### Computed volume per atom and Young's modulus of selected crystals that contain platinum

Listed below are the volume per atom and Young's modulus of 14 crystals that contain platinum. All values were calculated at the optB88-vdW level, with SIESTA used throughout.

\begin{tabular}{lrrr}
\hline
crystal & structure & volume per atom (Å³) & Young's modulus (GPa) \\
\hline
PdPtS2 & R3m & 18.09 & 68.92 \\
Pt3Sn & Cu3Au type & 16.99 & 159.54 \\
ZnAgPt2 & Pmmm & 15.75 & 102.77 \\
PtSnS4 & C2/m & 21.74 & 61.24 \\
NaPt2 & cubic Laves & 18.14 & 179.52 \\
PtSe2 & CdI2 type & 22.23 & 61.37 \\
CoPt3 & Cu3Au type & 14.74 & 217.63 \\
PtSi & P4/nmm & 15.23 & 178.40 \\
TiPt3 & Cu3Au type & 15.44 & 278.42 \\
TaPtSe4 & P-3m1 & 23.12 & 59.76 \\
Pt3Pb & Cu3Au type & 17.87 & 126.07 \\
FeCoNiPt & Pmmm & 12.44 & 262.25 \\
PtS2 & CdI2 type & 19.05 & 81.50 \\
MnPt3 & Cu3Au type & 15.24 & 215.73 \\
\hline
\end{tabular}

Of all entries, TiPt3 has the highest Young's modulus and TaPtSe4 the lowest, with 278.42 GPa and 59.76 GPa respectively. A tendency is observed for the volume per atom to be smaller where the Young's modulus is higher.

A departure from this tendency is seen for NaPt2 and ZnAgPt2. Although the Young's modulus of NaPt2 (179.52 GPa) is higher than that of ZnAgPt2 (102.77 GPa), its volume per atom is larger, at 18.14 Å³ against 15.75 Å³. An exception is likewise recorded for TiPt3 relative to CoPt3. The higher Young's modulus belongs to TiPt3, at 278.42 GPa against 217.63 GPa, yet a volume per atom of 15.44 Å³ is obtained for TiPt3, which is larger than the 14.74 Å³ of CoPt3. When the crystals are divided according to whether they contain sulfur, mean Young's moduli of 70.55 GPa (for the 3 that do) and 167.41 GPa (for the others) are found.